### Transverse speed of sound and mean nearest-neighbour distance of crystals that contain scandium

Using HISS as implemented in the unnamed plane-wave code, we computed the transverse speed of sound and mean nearest-neighbour distance of 6 crystals that contain scandium, and the table shows them side by side.

| crystal | structure | transverse speed of sound (km/s) | mean nearest-neighbour distance (Å) |
|---|---|---|---|
| ScCu | CsCl type | 3.07 | 2.8279 |
| ScCo | CsCl type | 4.23 | 2.6759 |
| Mg2Sc6O | Fm-3m | 3.97 | 2.4446 |
| Mg2Sc6N | Fm-3m | 4.15 | 2.4326 |
| GdYSc2O6 | Pmn2_1 | 4.03 | 2.1145 |
| LuScV2O8 | I-4m2 | 3.40 | 1.7682 |

In this table, transverse speed of sound and mean nearest-neighbour distance show no clear relation. Of all the crystals listed, ScCu has the largest mean nearest-neighbour distance (2.8279 Å) and LuScV2O8 the smallest mean nearest-neighbour distance (1.7682 Å).